Below are the calculated defect formation energy and density of states near the Fermi level of 13 point defects in crystals that contain scandium. All values come from PBE calculations in CP2K.

```
crystal,crystal structure,defect,defect formation energy (eV),DOS within 0.4 eV of the Fermi level (states/eV per atom)
ScTe,P6_3/mmc,"Sc interstitial, cell of 33 atoms",4.578,0.75
ScTaMo4,F-43m,"Ta vacancy, cell of 23 atoms",5.019,0.81
Sc2Ta2GaAs,F222,"Ga-on-As antisite, cell of 36 atoms",1.502,0.56
LiScSn,half-Heusler,"Sc-on-Sn antisite, cell of 24 atoms",4.009,0.58
ScAl2,cubic Laves,"Al-on-Sc antisite, cell of 24 atoms",2.469,0.51
ScBAs2,Cm,"As vacancy (site 3 of 6), cell of 35 atoms",3.381,0.34
ScS,rock salt,"C interstitial, cell of 33 atoms",3.228,0.48
ScSb,rock salt,"Sc vacancy, cell of 31 atoms",1.536,0.30
ScAuGe,P6_3mc,"Ge-on-Au antisite, cell of 36 atoms",2.045,0.35
ScTaN2,P6_3/mmc,"N vacancy, cell of 31 atoms",4.191,0.17
Sc3In,P6_3/mmc,"Sc interstitial, cell of 25 atoms",3.195,1.32
CsScBr2Cl,Cmmm,"Sc vacancy, +2.25% biaxial strain in the (110) plane, cell of 29 atoms",-1.302,0.44
ScZr,P3m1,"Zr vacancy (site 5 of 5), cell of 39 atoms",2.140,1.43
```

The defect formation energy does not follow the density of states near the Fermi level in any clear way here. In this set, the Sc vacancy in CsScBr2Cl has the lowest defect formation energy, -1.302 eV, and the Ta vacancy in ScTaMo4 the highest, 5.019 eV. Only neutral defects are considered, and their energies assume exchange of atoms with the pure elements.